### Computed change in volume per atom and distance to the site's neighbours for oxygen-doped crystals

Here are the change in volume per atom and distance to the site's neighbours of 10 oxygen-doped crystals. None of these values is taken from experiment: each comes from my own PBEsol calculation in Quantum ESPRESSO.

| crystal | crystal structure | defect | change in volume (%) | mean distance to neighbours (Å) |
|---|---|---|---|---|
| WMo3N4 | Fmm2 | O-doped, cell of 24 atoms | 0.9 | 2.264 |
| InN | Cmc2_1 | O-doped, −2.25% biaxial strain in the (11-20) plane, cell of 32 atoms | 0.4 | 2.203 |
| Li4RhH4 | I4/m | O-doped, cell of 36 atoms | 0.3 | 1.821 |
| ZrHfN2 | P4/nmm | O-doped, cell of 32 atoms | 0.2 | 2.343 |
| ZrTiCN | R3m | O-doped, cell of 28 atoms | 0.2 | 2.282 |
| Zr2NbN3 | P-3m1 | O-doped, cell of 24 atoms | 0.1 | 2.328 |
| Sc2InN3 | P-3m1 | O-doped, cell of 24 atoms | -0.1 | 2.314 |
| Y2PCl3 | P4/mmm | O-doped, cell of 24 atoms | -0.2 | 2.693 |
| Ca2AuN | Cmcm | O-doped, cell of 32 atoms | -0.7 | 2.426 |
| BaSrBrN | R3m | O-doped, cell of 28 atoms | -1.4 | 2.702 |

In most cases, the crystal with the larger distance to the site's neighbours has the smaller change in volume per atom. Not every pair follows this. For O-doped WMo3N4 the distance to the site's neighbours is 2.264 Å and for O-doped Li4RhH4 it is 1.821 Å, so O-doped WMo3N4 has the larger distance to the site's neighbours, yet the change in volume per atom of O-doped WMo3N4, 0.9 %, is larger than that of O-doped Li4RhH4, 0.3 %. Nearly the same distance to the site's neighbours does not mean the same change in volume per atom here: O-doped Y2PCl3 has 2.693 Å and -0.2 %, O-doped BaSrBrN has 2.702 Å and -1.4 %. Among these crystals, the distance to the site's neighbours of O-doped BaSrBrN is largest, at 2.702 Å, while that of O-doped Li4RhH4 is smallest, at 1.821 Å.